## Overview of the calculated effective electron mass and volume per atom of crystals of four elements

Calculations with r2SCAN+D3(BJ) in VASP were carried out for 10 crystals of four elements. The resulting effective electron mass and volume per atom are summarized in the table. The mean atomic mass is not a result of the calculations but follows directly from the chemical formula.

```
crystal      structure  electron mass (mₑ)  mean atomic mass (u)  volume per atom (Å³)
Cd5HgSe3S3        P3m1                 0.1                  91.3                 26.86
Bi2Sb2Te5Se       C2/m                 0.1                 137.8                 33.03
In4TeSe2S         P3m1                 0.1                  97.1                 30.30
ZnSnTeSe         P-6m2                 0.2                  97.7                 34.33
AgBiP2Se6          R-3                 0.3                  85.3                 25.55
TaGaSe2S2           Pm                 0.3                  78.8                 22.70
WMoTe2Se2           Pm                 0.5                 115.5                 23.15
WMoSe2S2            Pm                 0.6                  83.6                 19.18
W3MoTe2Se6          Pm                 0.7                 114.7                 21.87
AgSbP2Se6           C2                 0.7                  76.5                 25.61
```

Despite almost equal volumes per atom, 25.55 Å³ for AgBiP2Se6 and 25.61 Å³ for AgSbP2Se6, the two differ markedly in effective electron mass: 0.3 mₑ against 0.7 mₑ. In most cases, the effective electron mass is smaller where the volume per atom is larger.

One deviation is seen for AgSbP2Se6 compared with TaGaSe2S2: the volume per atom is larger for AgSbP2Se6 (25.61 Å³) than for TaGaSe2S2 (22.70 Å³), whereas the effective electron mass of AgSbP2Se6 (0.7 mₑ) is larger than that of TaGaSe2S2 (0.3 mₑ). In the comparison of ZnSnTeSe with Cd5HgSe3S3, a similar deviation is observed. The larger volume per atom is found for ZnSnTeSe, with 34.33 Å³ against 26.86 Å³, while the effective electron mass of ZnSnTeSe, 0.2 mₑ, is larger than the 0.1 mₑ calculated for Cd5HgSe3S3.